Computed mean nearest-neighbour distance, density and lattice parameter c of selected crystals of space group Pnnm

Listed below are the calculated mean nearest-neighbour distance, density and lattice parameter c of 6 crystals of space group Pnnm. The calculations were done with WC in SIESTA.

```
crystal  mean nearest-neighbour distance (Å)  density (g/cm³)   c (Å)
CoAs2                                   2.33              7.5  3.0853
FeAs2                                   2.34              7.6  2.8697
InS                                     2.55              5.3  3.9847
InSe                                    2.68              6.2  4.1593
CuAuSn2                                 2.68             10.0  4.3342
InTe                                    2.94              6.8  4.4035
```

The mean nearest-neighbour distance ranges from 2.33 Å for CoAs2 to 2.94 Å for InTe. Looking down the table, one sees that the lattice parameter c mostly follows the mean nearest-neighbour distance: crystals with a larger mean nearest-neighbour distance usually have a larger lattice parameter c. The trend does not hold for FeAs2 and CoAs2. Although FeAs2 has the larger mean nearest-neighbour distance of the two (2.34 Å against 2.33 Å), its lattice parameter c is smaller than that of CoAs2 (2.8697 Å against 3.0853 Å).